**Crystals of four elements: bulk modulus, Debye temperature and effective hole mass**

Here are 13 crystals of four elements. The columns show bulk modulus, Debye temperature and effective hole mass. These are calculated values. The method is PBE, and the program is the unnamed code.

| crystal | structure | bulk modulus (GPa) | elastic Debye temperature (K) | hole mass (mₑ) |
|---|---|---|---|---|
| TaAlPb2O6 | Fm-3m | 172 | 435.2 | 0.5 |
| Zn2Cr3AlS8 | R-3m | 87 | 431.4 | 2.4 |
| K2Li2GeSe4 | Fddd | 23 | 191.7 | 1.1 |
| Al3GaIn2P6 | P3m1 | 72 | 398.2 | 0.3 |
| In4Si3GeO14 | R-3m | 211 | 571.3 | 3.3 |
| Sc2TaNbO8 | C2 | 150 | 445.9 | 2.3 |
| Mg3Cd3Se5S | P3m1 | 46 | 213.1 | 0.4 |
| Sc4SeS2O3 | C2 | 109 | 443.6 | 0.7 |
| WMoPb2O8 | I-4 | 65 | 237.4 | 1.6 |
| YAlGaN3 | Cm | 155 | 525.3 | 1.3 |
| LuNbSi2O8 | I-4m2 | 196 | 610.0 | 3.3 |
| Tl3AsSeS2 | Cm | 12 | 85.3 | 0.7 |
| Li2NbBiO6 | R3 | 63 | 272.2 | 2.2 |

Among these crystals, In4Si3GeO14 has the highest bulk modulus. Tl3AsSeS2 has the lowest one. There is a trend here. Where the Debye temperature is higher, the bulk modulus is mostly higher as well. Sc2TaNbO8 and TaAlPb2O6 break this trend. Sc2TaNbO8 has the higher Debye temperature of the two, 445.9 K against 435.2 K. Yet its bulk modulus is lower: 150 GPa against 172 GPa.